## Comparing maximum atomic spin moment, density and volume per atom among crystals that contain cobalt

Here we look at 10 crystals that contain cobalt. Their maximum atomic spin moment, density and volume per atom, as listed below, are results of calculations with PBE, performed in Quantum ESPRESSO.

```
crystal     structure  max. spin moment of an atom (μB)  density (g/cm³)  volume per atom (Å³)
BaCoNiAs2       I-4m2                             0.929            6.650                 20.22
TiAlCoIr         P4mm                             0.909            9.995                 13.54
Fe2Co3Pt3       P-4m2                             3.045           13.826                 13.12
CoNiGe           P3m1                             0.584            8.983                 11.72
FeCo             Cmme                             2.580            8.335                 11.43
Fe2CoNi        I4/mmm                             2.693            8.381                 11.36
CoO            Cmc2_1                             2.040            5.528                 11.25
MnCo4Ni3        P-4m2                             2.981            8.705                 11.13
MnCo2Ni          P4mm                             1.829            8.754                 10.98
Li2Co3NiO8        R3m                             1.470            4.797                  9.33
```

The maximum atomic spin moment does not follow the volume per atom in any clear way here. For MnCo4Ni3 the volume per atom is 11.13 Å³ and for MnCo2Ni it is 10.98 Å³, almost the same value. The maximum atomic spin moment, on the other hand, is 2.981 μB for MnCo4Ni3 and 1.829 μB for MnCo2Ni.